Defect formation energy, maximum shift of a host atom and gap between filled and empty levels computed for oxygen interstitials

Calculations with PBE in VASP were carried out for 10 oxygen interstitials, and the resulting defect formation energy, maximum shift of a host atom and gap between filled and empty levels are tabulated below.

```
crystal    crystal structure                                                                       defect  defect formation energy (eV)  max. shift of a host atom (Å)  gap between filled and empty levels (eV)
TaNbO5                  Pmm2                                             O interstitial, cell of 29 atoms                          3.25                           0.24                                     0.976
Cu2O                   Pn-3m                                             O interstitial, cell of 25 atoms                          0.16                           0.38                                     0.000
Si3SnC4                  R3m                                             O interstitial, cell of 33 atoms                          0.27                           0.40                                     0.264
SiC                   P6_3mc  O interstitial, −0.75% biaxial strain in the (0001) plane, cell of 33 atoms                          1.31                           0.47                                     1.641
ScGaN2                  R-3m                                             O interstitial, cell of 29 atoms                          0.77                           0.57                                     1.733
NaInO2                  R-3m   O interstitial, +2.4% biaxial strain in the (0001) plane, cell of 29 atoms                          1.16                           0.58                                     1.279
Mg2TiGeO6                 R3                                             O interstitial, cell of 41 atoms                          1.83                           0.63                                     2.859
Zr2HfTiO8              P-42m                                             O interstitial, cell of 25 atoms                          2.05                           0.64                                     3.116
La3YO6                  P3m1                                             O interstitial, cell of 31 atoms                          0.45                           0.70                                     3.716
Ga4GeO8                 C2/m                                             O interstitial, cell of 27 atoms                          2.13                           0.94                                     1.398
```

A gap between filled and empty levels of 3.716 eV is calculated for the O interstitial in La3YO6, the largest value in the table. The smallest, 0.000 eV, belongs to the O interstitial in Cu2O. A tendency is seen for the maximum shift of a host atom to be larger in crystals whose gap between filled and empty levels is larger. This does not hold for the O interstitial in Mg2TiGeO6 and the O interstitial in Ga4GeO8. The gap between filled and empty levels of the O interstitial in Mg2TiGeO6 is larger, 2.859 eV against 1.398 eV, while its maximum shift of a host atom is smaller, 0.63 Å against 0.94 Å. With atoms exchanged with the pure elements as reference, the energies of the neutral defects are given.